# Table of change in volume per atom and distance to the site's neighbours for gallium-doped crystals that contain tellurium

For 15 gallium-doped crystals that contain tellurium, the change in volume per atom and distance to the site's neighbours given below were calculated with PBE using the unnamed code.

| crystal | crystal structure | defect | change in volume (%) | mean distance to neighbours (Å) |
|---|---|---|---|---|
| Hg5Te3Se2 | R3m | Ga-doped, cell of 30 atoms | -0.4 | 2.6975 |
| Zn4Cd2Te3S3 | Cm | Ga-doped, cell of 36 atoms | -0.3 | 2.5707 |
| MgZnCdTe3 | P3m1 | Ga-doped, cell of 24 atoms | 1.7 | 2.8515 |
| ZnCd3Te2Se2 | P3m1 | Ga-doped, cell of 32 atoms | 1.1 | 2.7012 |
| Cd2TeSe | P-4m2 | Ga-doped, cell of 32 atoms | -0.2 | 2.6864 |
| Cd3Hg3Te2SeS3 | P31m | Ga-doped, cell of 36 atoms | -0.5 | 2.5363 |
| SnPbTeS | R3m | Ga-doped, cell of 28 atoms | -3.6 | 2.9191 |
| Zn3Hg3Te2Se3S | P31m | Ga-doped, cell of 36 atoms | 1.0 | 2.6361 |
| MgMnTe2 | P-4m2 | Ga-doped, cell of 32 atoms | -0.2 | 2.8093 |
| CdHg2Te3 | C2 | Ga-doped, cell of 24 atoms | -1.0 | 2.6764 |
| SnPb2TeSe2 | Immm | Ga-doped, cell of 30 atoms | 0.2 | 3.1001 |
| Ge2BiSb3Te8 | P1 | Ga-doped, cell of 28 atoms | 0.5 | 3.0067 |
| Pb3TeSeS | P3m1 | Ga-doped, cell of 24 atoms | -1.4 | 2.9330 |
| Cd6TeSe5 | P3m1 | Ga-doped, cell of 36 atoms | -0.1 | 2.5695 |
| ZnCdTe2 | R3m | Ga-doped, cell of 28 atoms | -0.1 | 2.7550 |

The distance to the site's neighbours ranges from 2.5363 Å for Ga-doped Cd3Hg3Te2SeS3 to 3.1001 Å for Ga-doped SnPb2TeSe2. Across the table, the change in volume per atom and the distance to the site's neighbours vary without a recognizable connection. A mean distance to the site's neighbours of 2.9841 Å applies to the 3 crystals that contain lead, while the rest average 2.7081 Å.